Calculated maximum atomic spin moments of crystals of four elements

The maximum atomic spin moments of 17 crystals of four elements appear in the table that follows. They come from calculations with r2SCAN, carried out in VASP. Before these calculations were made, each structure was relaxed using PBE+U. Unlike the other columns, the mean atomic mass needs no calculation beyond the formula itself.

| crystal | structure | mean atomic mass (u) | max. spin moment of an atom (μB) |
|---|---|---|---|
| Na2VOF5 | P3_1 | 23 | 0.00 |
| Ba2NbNiO6 | Fm-3m | 52 | 1.22 |
| VInNi2O6 | R3 | 38 | 1.61 |
| TlNiSbO4 | R-3 | 64 | 1.67 |
| Na3Li2VO4 | Pmn2_1 | 20 | 1.76 |
| VTlSi2O6 | C2/c | 41 | 1.87 |
| Mg2CrAs2O9 | Iba2 | 28 | 2.09 |
| RbVRe2O8 | P-3m1 | 53 | 2.30 |
| Tl2Co2B2O7 | P-31c | 51 | 2.58 |
| CsCoPO4 | P2_1 | 41 | 2.67 |
| Sr2CrFeO5 | Fmm2 | 40 | 3.97 |
| FeAg2O2F | C2/m | 54 | 4.06 |
| MnZnCo4O8 | F-43m | 35 | 4.33 |
| MnNiGeO4 | Imma | 36 | 4.51 |
| V2Mn9CrO16 | C2/m | 32 | 4.53 |
| MnAgPO4 | P-1 | 37 | 4.57 |
| KHfMnF7 | Cmcm | 41 | 4.65 |

The maximum atomic spin moment is largest for KHfMnF7 (4.65 μB) and smallest for Na2VOF5 (0.00 μB). The mean atomic mass does not follow the maximum atomic spin moment in any obvious way here. Of the crystals listed, 5 contain manganese. Their mean maximum atomic spin moment is 4.52 μB, against 2.15 μB for the others. We cannot tell from such calculations whether every crystal here can be made, and some are known only on paper.